Crystals of space group R3 that contain germanium: calculated band gap and lattice parameter c

For 7 crystals of space group R3 that contain germanium, the band gap and lattice parameter c listed here were calculated with AM05, using SIESTA. Band gaps from AM05 usually come out smaller than measured values.

| crystal | band gap (eV) | c (Å) |
|---|---|---|
| Mg2SiGeO6 | 3.2 | 13.10 |
| Cd2GeSnO6 | 0.6 | 13.52 |
| Zn2GeSnO6 | 1.2 | 13.62 |
| Mg2GeSnO6 | 2.2 | 13.72 |
| Mg2ZrGeO6 | 4.0 | 13.75 |
| Mg2HfGeO6 | 3.9 | 13.76 |
| TiNi8Si6Ge | 0.0 | 16.46 |

Between Mg2SiGeO6 and TiNi8Si6Ge lies the full spread in lattice parameter c, from 13.10 Å to 16.46 Å. No clear connection between the lattice parameter c and the band gap appears in these data. Although Mg2GeSnO6 and Mg2HfGeO6 are almost alike in lattice parameter c, at 13.72 Å and 13.76 Å, their band gaps of 2.2 eV and 3.9 eV are clearly apart.